# Volume per atom and density in a set of crystals of space group I4/mmm that contain phosphorus

Here we have calculated the volume per atom and density for 6 crystals of space group I4/mmm that contain phosphorus, using PBEsol as the method and GPAW 26.7.0 as the program, and collected the results in a table. We should keep in mind that the mean atomic mass is fixed by the formula and is therefore not a calculated result.

\begin{tabular}{lrrr}
\hline
crystal & mean atomic mass (u) & volume per atom (Å³) & density (g/cm³) \\
\hline
MnP4 & 35.8 & 14.3 & 4.15 \\
CaFe2P2 & 42.7 & 13.9 & 5.09 \\
CaCu2P2 & 45.8 & 15.3 & 4.97 \\
CaRh2P2 & 61.6 & 15.4 & 6.62 \\
SrRu2P2 & 70.3 & 17.8 & 6.56 \\
LaPd2P2 & 82.7 & 17.2 & 8.01 \\
\hline
\end{tabular}

If we sort the table by volume per atom, SrRu2P2 comes out on top with 17.8 Å³, and CaFe2P2 sits at the bottom with 13.9 Å³. The volume per atom and the mean atomic mass generally go up together here: where the volume per atom is larger, the mean atomic mass is usually higher too. The comparison of MnP4 with CaFe2P2 goes against the trend. Although MnP4 has the larger volume per atom of the two, 14.3 Å³ rather than 13.9 Å³, its mean atomic mass is lower: 35.8 u against 42.7 u. Averaged over the 3 crystals that contain calcium, the volume per atom is 14.9 Å³. For all the other crystals, the average is 16.4 Å³.